# Crystals of space group P3m1 that contain sulfur: band gaps

Calculations with WC in FLEUR give the band gaps for the 12 crystals of space group P3m1 that contain sulfur in the table below. We did not relax the structures with the same method: that step had already been done with PBE. Note the difference in origin: the mean atomic mass follows from the formula, while the other values were calculated.

| crystal | band gap (eV) | mean atomic mass (u) |
|---|---|---|
| Cd3Sn3Se5S | 0.515 | 93.36 |
| Cd3TeSeS | 0.000 | 95.98 |
| Zn2Hg3PbS6 | 0.161 | 94.34 |
| Zn2TeS | 0.159 | 72.60 |
| Zn5CdSe2S4 | 1.131 | 60.46 |
| Mg2SeS | 2.607 | 39.91 |
| LiGaTeS | 0.000 | 59.08 |
| MgZn2SeS2 | 1.448 | 49.69 |
| Cd6Se5S | 0.431 | 91.78 |
| MgCdTeS | 0.530 | 74.09 |
| NaLiSeS | 0.546 | 35.24 |
| Zn3CdS4 | 1.367 | 54.60 |

Crystals with a larger band gap mostly have a lower mean atomic mass. Cd3Sn3Se5S and LiGaTeS go against this. Although Cd3Sn3Se5S has the larger band gap of the two (0.515 eV and 0.000 eV), its mean atomic mass of 93.36 u is higher than the 59.08 u of LiGaTeS. The 3 crystals that contain magnesium have a mean band gap of 1.528 eV, the others one of 0.479 eV.